Crystals of space group P2/m that contain nitrogen: formation energy, lattice parameter a, effective hole mass and minimum direct gap

This table gives calculated values of formation energy, lattice parameter a, effective hole mass and minimum direct gap for 10 crystals of space group P2/m that contain nitrogen. The calculations were done with PBEsol in Quantum ESPRESSO.

```json
[
  {"crystal": "YAl5N6", "formation energy (eV/atom)": -1.290, "a (Å)": 5.1715, "hole mass (mₑ)": 0.51, "minimum direct gap (eV)": 1.85},
  {"crystal": "ScAl2InN4", "formation energy (eV/atom)": -1.081, "a (Å)": 5.2440, "hole mass (mₑ)": 0.54, "minimum direct gap (eV)": 1.90},
  {"crystal": "YScAl2N4", "formation energy (eV/atom)": -1.504, "a (Å)": 5.3205, "hole mass (mₑ)": 0.46, "minimum direct gap (eV)": 0.63},
  {"crystal": "Li4YNbN4", "formation energy (eV/atom)": -1.052, "a (Å)": 5.4018, "hole mass (mₑ)": 0.49, "minimum direct gap (eV)": 1.01},
  {"crystal": "Li4LaNbN4", "formation energy (eV/atom)": -0.928, "a (Å)": 5.4350, "hole mass (mₑ)": 0.49, "minimum direct gap (eV)": 0.93},
  {"crystal": "Sc5InN6", "formation energy (eV/atom)": -1.707, "a (Å)": 5.5085, "hole mass (mₑ)": 0.43, "minimum direct gap (eV)": 0.45},
  {"crystal": "YSc2GaN4", "formation energy (eV/atom)": -1.452, "a (Å)": 5.5462, "hole mass (mₑ)": 0.32, "minimum direct gap (eV)": 0.41},
  {"crystal": "YSc2InN4", "formation energy (eV/atom)": -1.446, "a (Å)": 5.6195, "hole mass (mₑ)": 0.40, "minimum direct gap (eV)": 0.71},
  {"crystal": "Y3Sc2InN6", "formation energy (eV/atom)": -1.570, "a (Å)": 5.7447, "hole mass (mₑ)": 0.46, "minimum direct gap (eV)": 0.49},
  {"crystal": "Y6ScInN8", "formation energy (eV/atom)": -1.632, "a (Å)": 5.8849, "hole mass (mₑ)": 0.42, "minimum direct gap (eV)": 0.41}
]
```

In most cases, a crystal whose lattice parameter a is larger has a smaller minimum direct gap. Compare Li4LaNbN4 with YScAl2N4. Although Li4LaNbN4 has the larger lattice parameter a of the two (5.4350 Å and 5.3205 Å), its minimum direct gap of 0.93 eV is larger than the 0.63 eV of YScAl2N4. If we pick out the 3 crystals that contain aluminium, their average lattice parameter a is 5.2453 Å. For the others, it is 5.5915 Å.